Listed here are the surface energy and mean nearest-neighbour distance of 9 films with (100) faces, as obtained from PET-OMat-S calculations run in UPET 0.3.1.

```
crystal        crystal structure    film  surface energy (J/m²)  mean nearest-neighbour distance (Å)
ZrTiSi2(100)              Pmn2_1   7.5 Å                   1.81                               2.5191
Co2NiSi6(100)             I4/mmm   3.8 Å                   1.51                               2.2936
Ni3Ru(100)                  Pmmn   4.1 Å                   2.02                               2.4405
TiSi2(100)                  Fddd   3.6 Å                   1.88                               2.4640
NiAg2Sn(100)              P4/nmm   8.3 Å                   0.83                               2.6715
CdHg4S5(100)                Imm2   4.2 Å                   0.15                               2.4886
Fe2PdPt(100)              I4/mmm   3.8 Å                   1.92                               2.5891
Ga3AsP2(100)               I-4m2   3.9 Å                   0.52                               2.3299
Sn(100)                 I4_1/amd  14.8 Å                   0.37                               3.0385
```

Of the crystals in the table, Sn(100) has the largest mean nearest-neighbour distance (3.0385 Å) and Co2NiSi6(100) the smallest (2.2936 Å). The mean nearest-neighbour distance does not follow the surface energy in any clear way here.